### Maximum atomic spin moments of selected crystals that contain europium

The table below lists maximum atomic spin moments for 13 crystals that contain europium, calculated with HSE06 in VASP. The input structures are PBEsol-relaxed. Note on the mass column: it is determined by the formula and involves no calculation.

| crystal | mean atomic mass (u) | max. spin moment of an atom (μB) |
|---|---|---|
| SrEu2P2O8 (R-3m) | 44.7 | 6.73 |
| LaEuTi2O6 (P4/mmm) | 48.3 | 6.71 |
| Eu2TeS (P4/mmm) | 115.9 | 6.71 |
| EuSi2 (P4_132) | 69.4 | 6.70 |
| Eu2TiSnO6 (P4/mmm) | 56.6 | 6.70 |
| SrEuTi2O6 (I-42m) | 43.1 | 6.62 |
| EuO (R3m) | 84.0 | 6.62 |
| LaEuMn2O6 (P4/mmm) | 49.7 | 6.46 |
| LaEuP2O8 (I-4m2) | 40.1 | 5.94 |
| LaEuVPO8 (I-4m2) | 41.7 | 5.94 |
| LaEuV2O8 (I-4m2) | 43.4 | 5.92 |
| LaEuO3 (P3m1) | 67.8 | 5.92 |
| Eu2O3 (P-3m1) | 70.4 | 5.91 |

- Maximum atomic spin moment ranges from 5.91 μB for Eu2O3 to 6.73 μB for SrEu2P2O8.
- In this set, mean atomic mass does not follow maximum atomic spin moment in any clear way.
- For the 6 entries that contain lanthanum, the average maximum atomic spin moment comes to 6.15 μB, and for the remainder to 6.57 μB.
- SrEu2P2O8 and Eu2TeS have nearly the same maximum atomic spin moment (6.73 μB and 6.71 μB) but clearly different mean atomic mass (44.7 u and 115.9 u).